### Results for crystals that contain tantalum: formation energy and net spin moment per atom

We calculate the formation energy and net spin moment per atom of 7 crystals that contain tantalum with PBEsol in GPAW, and the table below gives the results. The mean atomic mass does not come from the calculations: it follows from the formula.

<table>
<tr><th>crystal</th><th>structure</th><th>formation energy (eV/atom)</th><th>mean atomic mass (u)</th><th>net moment per atom (μB)</th></tr>
<tr><td>TaFeO4</td><td>I-4m2</td><td>-2.17</td><td>50</td><td>0.00</td></tr>
<tr><td>TaFe</td><td>Cmmm</td><td>0.01</td><td>118</td><td>0.00</td></tr>
<tr><td>ZrTi2TaO8</td><td>Cmm2</td><td>-3.10</td><td>41</td><td>0.08</td></tr>
<tr><td>Ba4TaNbRu2O12</td><td>I4/mmm</td><td>-2.49</td><td>61</td><td>0.11</td></tr>
<tr><td>TaNbV2O8</td><td>P-4m2</td><td>-2.55</td><td>42</td><td>0.32</td></tr>
<tr><td>Ta2FeRu</td><td>P4/mmm</td><td>-0.25</td><td>130</td><td>0.34</td></tr>
<tr><td>TaFeO4</td><td>P2_1/c</td><td>-2.11</td><td>50</td><td>0.81</td></tr>
</table>

For these crystals, the net spin moment per atom tells us little about the mean atomic mass: the two show no clear relation.